We calculated the densities of states near the Fermi level of 8 crystals that contain antimony with r2SCAN+D3(BJ). The calculations were run in GPAW 26.7.0. The results are in the table. The structures used here come from an earlier relaxation with PBE+D3(BJ). The mean atomic mass is not a calculated result. It follows from the formula.

| crystal | structure | DOS within 0.2 eV of the Fermi level (states/eV per atom) | mean atomic mass (u) |
|---|---|---|---|
| GaCuSb2Se5 | P3m1 | 0.191 | 85.74 |
| In2BiSb | P4mm | 0.232 | 140.09 |
| GaCuSb2Te5 | P3m1 | 0.241 | 112.75 |
| AuSbS2 | P4mm | 0.221 | 95.71 |
| Al2BiSb | P4mm | 0.135 | 96.18 |
| CuSbTe2 | P-4m2 | 0.169 | 110.13 |
| Tl2BiSb | P4/mmm | 0.405 | 184.88 |
| GaCuSb2S5 | P3m1 | 0.168 | 59.68 |

There is a trend in the table. Crystals with a higher mean atomic mass tend to have a higher density of states near the Fermi level. Al2BiSb and GaCuSb2Se5 go against this trend. The mean atomic mass of Al2BiSb is higher (96.18 u against 85.74 u). But its density of states near the Fermi level is lower (0.135 states/eV per atom against 0.191 states/eV per atom). We can follow one element down its group: GaCuSb2S5 0.168 states/eV per atom, GaCuSb2Se5 0.191 states/eV per atom, GaCuSb2Te5 0.241 states/eV per atom. The density of states near the Fermi level grows from each crystal to the next. The highest density of states near the Fermi level belongs to Tl2BiSb, with 0.405 states/eV per atom. The lowest density of states near the Fermi level belongs to Al2BiSb, with 0.135 states/eV per atom.